# Calculated lattice parameter a and density for crystals with the zinc-blende structure that contain antimony

For 9 crystals with the zinc-blende structure that contain antimony, I give the lattice parameter a and density below. These are calculated values, obtained with PBE as implemented in VASP.

| crystal | a (Å) | density (g/cm³) |
|---|---|---|
| PtSb | 6.00 | 9.74 |
| ReSb | 6.03 | 9.35 |
| AuSb | 6.21 | 8.83 |
| MoSb | 6.13 | 6.29 |
| AgSb | 6.25 | 6.21 |
| SbC | 5.28 | 6.04 |
| NbSb | 6.29 | 5.72 |
| GaSb | 6.22 | 5.29 |
| SbAs | 6.56 | 4.62 |

PtSb has the highest density here (9.74 g/cm³), while SbAs has the lowest (4.62 g/cm³). On the whole, a higher density mostly comes with a smaller lattice parameter a here. Compare AuSb with SbC: AuSb has the higher density (8.83 g/cm³ versus 6.04 g/cm³), but a lattice parameter a (6.21 Å) that is larger than that of SbC (5.28 Å). Volumes from PBE are usually slightly larger than measured ones, which makes the densities slightly too low.